# Formation energy and effective electron mass of crystals that contain fluorine

This table gathers calculated formation energy and effective electron mass for 11 crystals that contain fluorine. The calculations were done in the unnamed plane-wave code with r2SCAN+D3(BJ).

| crystal | formation energy (eV/atom) | electron mass (mₑ) |
|---|---|---|
| H2C10SO2F4 (P-1) | -0.4925 | 1.1 |
| BaYSe2F (P4/mmm) | -2.8947 | 0.3 |
| PH2C8SF3 (P-1) | -0.3488 | 3.2 |
| BiTeF (P6_3mc) | -1.2058 | 0.3 |
| AlAuF4 (Cmmm) | -2.5721 | 0.8 |
| K2MgZnF6 (Fm-3m) | -3.2363 | 0.5 |
| GaAuF4 (Cmmm) | -1.9565 | 0.6 |
| SiH22C16Br6N2F2 (P-1) | -0.3669 | 2.3 |
| H2SeC10O2F4 (P-1) | -0.4565 | 1.1 |
| La2SeCl2F2 (R-3m) | -3.3837 | 0.9 |
| AsPN2F4 (Cm) | -1.5102 | 0.8 |

The formation energy spans from -3.3837 eV/atom for La2SeCl2F2 to -0.3488 eV/atom for PH2C8SF3. The formation energy and the effective electron mass mostly rise together here. BiTeF and La2SeCl2F2 go against this. Although BiTeF has the higher formation energy of the two, -1.2058 eV/atom against -3.3837 eV/atom, its effective electron mass is smaller, 0.3 mₑ against 0.9 mₑ. Taking only the 4 crystals that contain carbon, we get a mean formation energy of -0.4162 eV/atom. The other crystals give -2.3942 eV/atom.